Results for crystals of space group I-4 that contain oxygen, transverse speed of sound, mean nearest-neighbour distance and shear modulus

For 8 crystals of space group I-4 that contain oxygen I computed the transverse speed of sound, mean nearest-neighbour distance and shear modulus with PET-OMat-S in UPET, and the results are collected in the table below. The mean atomic mass does not depend on the calculations at all, as it is fixed by the formula.

| crystal | transverse speed of sound (km/s) | mean atomic mass (u) | mean nearest-neighbour distance (Å) | shear modulus (GPa) |
|---|---|---|---|---|
| WMoPb2O8 | 1.78 | 68.5 | 1.95 | 22.9 |
| Ba2WMoO8 | 2.06 | 56.9 | 1.97 | 22.8 |
| LuV2BiO8 | 2.76 | 51.2 | 1.86 | 52.2 |
| BaCaMo2O8 | 2.28 | 41.4 | 1.93 | 23.2 |
| LuYV2O8 | 3.14 | 41.1 | 1.85 | 56.9 |
| YScV2O8 | 3.44 | 30.3 | 1.85 | 51.7 |
| LiSnBO4 | 3.17 | 28.6 | 1.63 | 41.5 |
| Li4VO4 | 3.16 | 15.9 | 1.86 | 20.5 |

There is a general tendency for the mean atomic mass to be lower where the transverse speed of sound is higher, with some exceptions. One pair that goes against the trend is YScV2O8 and Li4VO4. The transverse speed of sound is 3.44 km/s for YScV2O8 and 3.16 km/s for Li4VO4, while the mean atomic mass is 30.3 u and 15.9 u, so the mean atomic mass of YScV2O8 is higher despite its higher transverse speed of sound. Despite a very similar transverse speed of sound, 3.14 km/s and 3.16 km/s, the mean atomic mass of LuYV2O8 (41.1 u) is clearly different from that of Li4VO4 (15.9 u).